## Band gap, electron affinity and ionisation energy for films with (10-10) faces

Here we collect 6 films with (10-10) faces. For each one the table gives the band gap, electron affinity and ionisation energy, calculated with r2SCAN using the unnamed code. The crystal structures had been relaxed with PBE before these calculations.

```
crystal         crystal structure             film  band gap (eV)  electron affinity (eV)  ionisation energy (eV)
AlGa5N6(10-10)               P31m            9.6 Å           2.30                    3.83                    6.14
SiGe(10-10)                  R-3m  4.6 Å, H-capped           2.26                    3.01                    5.27
Ge(10-10)                     R-3  6.5 Å, H-capped           1.08                    3.94                    5.01
CoF3(10-10)                  R-3c            7.4 Å           0.98                    7.69                    8.67
CdPbTe2(10-10)               R-3m            6.5 Å           0.90                    4.02                    4.93
HgTe(10-10)                P3_221            9.6 Å           0.89                    4.11                    5.00
```

Crystals with a larger band gap tend to have a smaller electron affinity, though not in every case. An example that breaks the pattern: AlGa5N6(10-10) (band gap 2.30 eV, electron affinity 3.83 eV) and SiGe(10-10) (band gap 2.26 eV, electron affinity 3.01 eV). Although the band gap of AlGa5N6(10-10) is larger, its electron affinity is larger. The largest band gap in the table belongs to AlGa5N6(10-10) (2.30 eV). The smallest band gap belongs to HgTe(10-10) (0.89 eV).